Calculations with PET-OMAD-S in UPET 0.3.1 provided the mean nearest-neighbour distance and surface energy of 14 films that contain hafnium, which are presented in the following table.

```
crystal          crystal structure    film  mean nearest-neighbour distance (Å)  surface energy (J/m²)
HfNb2C3(100)                  C2/m  14.4 Å                                 2.18                    3.4
HfMoSi(100)                   Pnma   6.9 Å                                 2.54                    3.0
Zr2HfN3(10-10)               P-3m1  11.2 Å                                 2.16                    2.8
HfTiSi2(010)                Pmc2_1  10.2 Å                                 2.50                    2.4
HfMoN2(11-20)                P-6m2   5.9 Å                                 2.07                    2.3
Hf2CN(10-10)                 P-3m1   5.4 Å                                 2.20                    2.3
Hf5CN4(110)                   I4/m  10.2 Å                                 2.16                    2.2
HfTa3(010)                    Cmmm   7.1 Å                                 2.81                    2.1
HfSi2(110)                    Cmcm  14.3 Å                                 2.53                    2.0
HfTiNbC3(110)                 I4mm   6.7 Å                                 2.16                    1.8
HfTi2Si3C6(010)                 Cm  14.5 Å                                 1.92                    1.8
HfTiN2(110)                 P4/mmm   4.4 Å                                 2.10                    1.4
HfGe2(001)                    Cmcm   7.5 Å                                 2.62                    1.4
HfPtGe2(100)                Pmn2_1   3.9 Å                                 2.51                    1.3
```

Within this set, the mean nearest-neighbour distance offers no reliable guide to the surface energy. HfMoSi(100) and HfSi2(110) have nearly the same mean nearest-neighbour distance (2.54 Å and 2.53 Å), yet their surface energy values differ clearly, at 3.0 J/m² against 2.0 J/m². Of all entries, HfTa3(010) has the largest mean nearest-neighbour distance and HfTi2Si3C6(010) the smallest mean nearest-neighbour distance, at 2.81 Å and 1.92 Å respectively.